### Table of band gaps for crystals of space group P3m1

For 6 crystals of space group P3m1, the band gaps were calculated with rSCAN using VASP. The results are given in the table. Atomic positions and cell parameters were taken from earlier relaxations with PBE. The column of mean atomic masses follows from the formulas and requires no calculation of the crystals. Synthesizability is not addressed by calculations of this type, and some of these crystals are hypothetical.

```
crystal,mean atomic mass (u),band gap (eV)
GaAl3N4,26,3.718
ZnBeO2,27,2.678
K2NaNb3O9,35,2.773
K2NaNb3S9,45,0.636
SiPbC2,65,0.819
K2NaNb3Se9,73,0.299
```

The band gap ranges from 0.299 eV for K2NaNb3Se9 to 3.718 eV for GaAl3N4. For most pairs of crystals in the table, the one with the larger band gap has the lower mean atomic mass. One deviation concerns K2NaNb3O9 and ZnBeO2: with 2.773 eV against 2.678 eV, K2NaNb3O9 has the larger band gap, yet its mean atomic mass, 35 u, is higher than the 27 u of ZnBeO2. A mean band gap of 1.236 eV is found for the 3 crystals that contain niobium, and one of 2.405 eV for the rest. In the series K2NaNb3O9 2.773 eV, K2NaNb3S9 0.636 eV, K2NaNb3Se9 0.299 eV, one element is replaced by the next member down its group, and the band gap decreases at each step.